### Films with (001) faces compared by density of states near the Fermi level, work function and surface energy

The table lists the density of states near the Fermi level, work function and surface energy of 12 films with (001) faces, calculated with PBEsol in VASP 6.6.1.

```
crystal       crystal structure    film  DOS within 0.2 eV of the Fermi level (states/eV per atom)  work function (eV)  surface energy (J/m²)
ZrHfSi2(001)             P2_1/c  12.2 Å                                                       0.60                3.25                    2.4
TiTaSi4(001)               P2/c   4.1 Å                                                       0.63                3.84                    2.5
In5Ag2(001)                C2/m  21.3 Å                                                       0.43                3.96                    0.5
VC(001)               rock salt  12.3 Å                                                       0.54                4.33                    1.5
NiRhAs(001)              P4/nmm  12.2 Å                                                       0.34                4.44                    1.7
CuAgSn(001)              I4/mmm  18.9 Å                                                       0.32                4.48                    0.6
CoSb2(001)               P2_1/c  11.5 Å                                                       0.46                4.50                    1.0
Cu(001)                     fcc   5.3 Å                                                       0.32                4.75                    1.8
Fe(001)                     fcc  10.2 Å                                                       1.27                4.89                    3.1
Ru(001)                     fcc  16.9 Å                                                       1.28                5.00                    3.4
TaNi2(001)               I4/mmm  11.7 Å                                                       0.62                5.16                    2.7
NiPt3(001)                 C2/c   4.4 Å                                                       1.74                5.61                    1.9
```

The table shows a tendency for the density of states near the Fermi level to increase with the surface energy. Cu(001) and CoSb2(001) go against this tendency: Cu(001) has the higher surface energy (1.8 J/m² against 1.0 J/m²), yet its density of states near the Fermi level is lower (0.32 states/eV per atom against 0.46 states/eV per atom). A further counterexample comes from TaNi2(001) and NiPt3(001). The surface energy of TaNi2(001) (2.7 J/m²) exceeds that of NiPt3(001) (1.9 J/m²), yet TaNi2(001) has a density of states near the Fermi level of 0.62 states/eV per atom, which is lower than the 1.74 states/eV per atom of NiPt3(001).